### Computed mean nearest-neighbour distance and surface energy across films with (10-10) faces that contain sulfur

This brief covers 16 films with (10-10) faces that contain sulfur. Their mean nearest-neighbour distance and surface energy were calculated with PET-OMat-S, run in UPET.

```
crystal,crystal structure,film,mean nearest-neighbour distance (Å),surface energy (J/m²)
ZnS(10-10),P6_3mc,7.6 Å,2.24,0.726
Al2S3(10-10),R-3c,7.0 Å,2.26,0.319
ZnHgS2(10-10),P6_3mc,10.2 Å,2.37,0.256
MgS(10-10),P6_3mc,6.9 Å,2.39,0.578
TiCrS2(10-10),P-3m1,11.7 Å,2.42,0.606
LiNbS2(10-10),P6_3/mmc,11.5 Å,2.48,1.280
ScInS3(10-10),P6_3/mmc,7.2 Å,2.48,0.318
HgS(10-10),wurtzite,3.6 Å,2.49,0.104
NbS(10-10),NiAs type,16.9 Å,2.50,0.778
CdS(10-10),wurtzite,14.6 Å,2.52,0.319
Hf2S(10-10),P6_3/mmc,8.8 Å,2.57,1.855
ZrS(10-10),NiAs type,11.6 Å,2.59,1.003
BaTaS3(10-10),P6_3/mmc,18.0 Å,2.65,0.161
KBiS2(10-10),R-3m,3.6 Å,2.72,0.390
Pb6SeS5(10-10),P-3m1,10.9 Å,2.79,0.368
Sr4Se3S(10-10),R-3m,3.8 Å,2.84,0.708
```

Sorting by mean nearest-neighbour distance does not bring the surface energy into any clear order. Hf2S(10-10) (2.57 Å) and ZrS(10-10) (2.59 Å) differ little in mean nearest-neighbour distance. Their surface energy, however, is 1.855 J/m² and 1.003 J/m² respectively.